For 7 crystals that contain carbon, the formation energy and volume per atom were computed with PBE+D3(BJ), using GPAW. The results are given in the table.

| crystal | formation energy (eV/atom) | volume per atom (Å³) |
|---|---|---|
| SiGeCO2 (C222_1) | −1.120 | 11.49 |
| SiC (rock salt) | 0.374 | 8.16 |
| Si4GeC7 (P-6) | 0.441 | 12.98 |
| MoTeC (Cmc2_1) | 0.483 | 16.48 |
| Si4PbC7 (P-6) | 0.574 | 13.48 |
| WTeC (Cmc2_1) | 0.583 | 16.50 |
| NbBiC2 (R3m) | 0.764 | 18.24 |

NbBiC2 has the highest formation energy in the table (0.764 eV/atom), and SiGeCO2 the lowest (−1.120 eV/atom). The formation energy and the volume per atom tend to go together in this table: a higher formation energy usually comes with a larger volume per atom. Compare SiC with SiGeCO2. Although SiC has the higher formation energy (0.374 eV/atom versus −1.120 eV/atom), its volume per atom of 8.16 Å³ is smaller than the 11.49 Å³ of SiGeCO2. The mean formation energy is 0.067 eV/atom for the 4 crystals that contain silicon and 0.610 eV/atom for all others.